What follows is a table of density of states near the Fermi level and outward shift of the neighbours for 7 point defects in crystals that contain rhodium, all of it calculated with r2SCAN in the unnamed code.

| crystal | crystal structure | defect | DOS within 0.4 eV of the Fermi level (states/eV per atom) | mean outward shift of neighbours (Å) |
|---|---|---|---|---|
| Pd2Rh | CdI2 type | Rh-on-Pd antisite, cell of 27 atoms | 1.639 | −0.017 |
| Zr2Rh | I4/mcm | Rh vacancy, cell of 23 atoms | 1.244 | −0.015 |
| RhMo | R-3m | Rh-on-Mo antisite, −1% biaxial strain in the (0001) plane, cell of 32 atoms | 0.920 | −0.013 |
| Al6CoRh2Ru3 | Cmmm | Ru vacancy (site 1 of 2), cell of 35 atoms | 0.398 | −0.015 |
| PtRh | R-3m | Rh-on-Pt antisite, cell of 32 atoms | 1.512 | −0.020 |
| Pt5Rh3 | I4/mmm | Rh vacancy (next to 10 Pt and 2 Rh), −0.5% biaxial strain in the (001) plane, cell of 31 atoms | 1.505 | −0.042 |
| YRh | CsCl type | Y vacancy, cell of 31 atoms | 0.423 | 0.090 |

I see a general tendency for the density of states near the Fermi level to be lower when the outward shift of the neighbours is larger. It is a tendency, not a law. The rule does not hold for the Rh-on-Pd antisite in Pd2Rh compared with the Rh vacancy in Pt5Rh3. Its outward shift of the neighbours is larger (−0.017 Å versus −0.042 Å), but its density of states near the Fermi level is higher (1.639 states/eV per atom versus 1.505 states/eV per atom). The Rh-on-Pd antisite in Pd2Rh has the highest density of states near the Fermi level here (1.639 states/eV per atom), while the Ru vacancy in Al6CoRh2Ru3 sits at the other end with 0.398 states/eV per atom.